## Table of outward shift of the neighbours and defect formation energy for niobium vacancies

For 16 niobium vacancies, the table gives the outward shift of the neighbours and defect formation energy as calculated in VASP at the PBEsol level.

| crystal | crystal structure | defect | mean outward shift of neighbours (Å) | defect formation energy (eV) |
|---|---|---|---|---|
| Li2NbBiO6 | R-3 | Nb vacancy, cell of 39 atoms | 0.140 | 17.832 |
| LiNbS2 | P6_3/mmc | Nb vacancy, cell of 31 atoms | 0.008 | 5.273 |
| TaNbP2 | Cm | Nb vacancy (site 2 of 3), cell of 35 atoms | -0.055 | 4.716 |
| Ta2NbC3 | P-6m2 | Nb vacancy, cell of 35 atoms | 0.049 | 4.598 |
| Ta3Nb2C5 | C2/m | Nb vacancy, cell of 29 atoms | 0.032 | 4.366 |
| NbSiC2 | P3m1 | Nb vacancy (site 2 of 2), cell of 31 atoms | 0.043 | 4.163 |
| Ta2Nb3N5 | P-6m2 | Nb vacancy (site 1 of 2), cell of 39 atoms | 0.077 | 4.027 |
| NbW3Mo3 | R3m | Nb vacancy, cell of 27 atoms | -0.027 | 4.004 |
| Nb4GaS8 | F-43m | Nb vacancy, cell of 25 atoms | 0.003 | 3.893 |
| TaNb3N4 | Cm | Nb vacancy (site 2 of 3), cell of 23 atoms | 0.133 | 3.575 |
| HfNbN2 | P-6m2 | Nb vacancy, cell of 35 atoms | 0.103 | 3.264 |
| Nb3MoCN2 | I4mm | Nb vacancy (5-fold site), cell of 34 atoms | -0.001 | 2.908 |
| TiTa3Nb2N6 | Amm2 | Nb vacancy (site 1 of 2), cell of 23 atoms | 0.066 | 2.804 |
| TaNb5C6 | P-6 | Nb vacancy (site 1 of 4), cell of 35 atoms | 0.487 | 2.767 |
| TiNbSi4 | Amm2 | Nb vacancy, cell of 29 atoms | -0.121 | 1.855 |
| HfNb3N4 | Imm2 | Nb vacancy (site 1 of 2), cell of 31 atoms | 0.058 | 1.559 |

Of all entries, the Nb vacancy in TaNb5C6 has the largest outward shift of the neighbours (0.487 Å) and the Nb vacancy in TiNbSi4 the smallest outward shift of the neighbours (-0.121 Å). No clear trend links the outward shift of the neighbours to the defect formation energy across these crystals.

Defect energies are given for neutral defects, with atoms exchanged with the pure elements.